## Calculated Fermi velocity, lattice parameter a and formation energy of crystals of space group R-3m that contain antimony

Using VASP, the Fermi velocity, lattice parameter a and formation energy were calculated at the LDA level for 6 crystals of space group R-3m that contain antimony, and the values are summarised in the following table. The mean atomic mass given in the table is derived from the composition alone and is not a result of the calculations.

| crystal | mean Fermi velocity (×10⁵ m/s) | a (Å) | mean atomic mass (u) | formation energy (eV/atom) |
|---|---|---|---|---|
| MgHfSb2 | 5.986 | 4.00 | 111.58 | -0.358 |
| MgZrSb2 | 5.550 | 4.01 | 89.76 | -0.439 |
| Ga2SbP | 9.612 | 3.65 | 73.05 | -0.034 |
| GaAlSb2 | 9.093 | 3.98 | 85.06 | 0.020 |
| In2SbP | 8.177 | 3.92 | 95.59 | -0.022 |
| Al2SbP | 8.778 | 3.66 | 51.67 | -0.185 |

The lattice parameter a broadly decreases as the Fermi velocity increases across the table. This tendency is not without exceptions. GaAlSb2 has a higher Fermi velocity than In2SbP (9.093 ×10⁵ m/s against 8.177 ×10⁵ m/s), yet its lattice parameter a is larger (3.98 Å against 3.92 Å). At 4.01 Å, the lattice parameter a of MgZrSb2 is the largest in the set. The smallest value, 3.65 Å, belongs to Ga2SbP.